## Results for crystals that contain nitrogen: c-axis product of resistivity and mean free path, c-axis Drude plasma energy and density of states near the Fermi level

For each of 13 crystals that contain nitrogen, the table lists the c-axis product of resistivity and mean free path, c-axis Drude plasma energy and density of states near the Fermi level. These are computed values, obtained with r2SCAN as implemented in the unnamed code.

```
crystal   structure  c-axis product of resistivity and mean free path (×10⁻¹⁶ Ω m²)  c-axis Drude plasma energy (eV)  DOS within 0.2 eV of the Fermi level (states/eV per atom)
TiTaNbN3       I4mm                                                             7.9                              7.1                                                        0.4
Ta3NbN2        P3m1                                                             8.0                              7.0                                                        0.4
ZrHfCN       P4/mmm                                                            10.7                              6.6                                                        0.2
WMoN2          P3m1                                                             6.9                              6.3                                                        0.6
ZrNbCN          R3m                                                            14.2                              5.0                                                        0.3
ZrHfRuN3       P3m1                                                            10.8                              4.9                                                        0.3
TiTaVN3         P-6                                                            14.5                              4.0                                                        0.2
AlWN2          P3m1                                                             7.8                              3.8                                                        0.6
RuWN         P4/nmm                                                            17.7                              3.6                                                        0.7
Ti2Ta2CN       P3m1                                                            11.4                              3.5                                                        0.6
TaWN2          P3m1                                                            14.0                              3.3                                                        0.7
TiMoN        I4_1md                                                            17.6                              2.6                                                        0.7
TiNbVN3        I4mm                                                            84.7                              1.4                                                        0.6
```

If one sorts the crystals by c-axis product of resistivity and mean free path, the c-axis Drude plasma energy mostly moves the other way: a larger c-axis product of resistivity and mean free path tends to come with a lower c-axis Drude plasma energy. One exception is ZrHfCN. Its c-axis product of resistivity and mean free path is larger than that of AlWN2 (10.7 ×10⁻¹⁶ Ω m² against 7.8 ×10⁻¹⁶ Ω m²), and still its c-axis Drude plasma energy, at 6.6 eV, is higher than that of AlWN2, at 3.8 eV. The highest c-axis Drude plasma energy in the table belongs to TiTaNbN3, at 7.1 eV. The lowest belongs to TiNbVN3, at 1.4 eV. TiTaNbN3 and AlWN2 have nearly the same c-axis product of resistivity and mean free path (7.9 ×10⁻¹⁶ Ω m² and 7.8 ×10⁻¹⁶ Ω m²) but clearly different c-axis Drude plasma energy (7.1 eV and 3.8 eV).